The table holds density, volume per atom and bulk modulus for 12 crystals that contain nitrogen. The values come from PBE calculations run in the unnamed plane-wave code. Mean atomic mass comes from the formula alone, not from the calculations.

\begin{tabular}{lrrrrr}
\hline
crystal & structure & density (g/cm³) & volume per atom (Å³) & bulk modulus (GPa) & mean atomic mass (u) \\
\hline
ScAl2InN4 & Pm & 4.4 & 12.7 & 155 & 33.7 \\
ZrTi5N6 & C2/m & 5.7 & 10.0 & 268 & 34.6 \\
AlGaPN & Pmm2 & 3.8 & 15.5 & 113 & 35.4 \\
Sc4InN5 & I4/mmm & 5.1 & 11.8 & 189 & 36.5 \\
GaInN2 & R-3m & 7.8 & 11.4 & 177 & 53.1 \\
NbMoN2 & P3m1 & 8.6 & 10.5 & 327 & 54.2 \\
MoN & NiAs type & 9.1 & 10.1 & 339 & 55.0 \\
ScHfN2 & P4/nmm & 9.0 & 11.6 & 231 & 62.9 \\
TaNb2N3 & R32 & 10.3 & 10.9 & 321 & 68.1 \\
GaInAsN & R3m & 5.8 & 19.6 & 67 & 68.4 \\
Ba6BiSbN2 & P-6m2 & 5.7 & 34.3 & 26 & 118.3 \\
Ta2N & P-31m & 15.4 & 13.5 & 283 & 125.3 \\
\hline
\end{tabular}

As a rule, a higher bulk modulus goes with a smaller volume per atom, though not in every case. Compare Ta2N with GaInN2: bulk modulus 283 GPa against 177 GPa, volume per atom 13.5 Å³ against 11.4 Å³. The bulk modulus of Ta2N is higher, yet its volume per atom is larger. Likewise, NbMoN2 and ZrTi5N6 do not follow the trend. Of the two, NbMoN2 has the higher bulk modulus (327 GPa against 268 GPa), while its volume per atom, 10.5 Å³, is larger than the 10.0 Å³ of ZrTi5N6. Bulk modulus ranges from 26 GPa for Ba6BiSbN2 to 339 GPa for MoN. Caution: not every crystal here is known to be makeable, and some exist only on paper.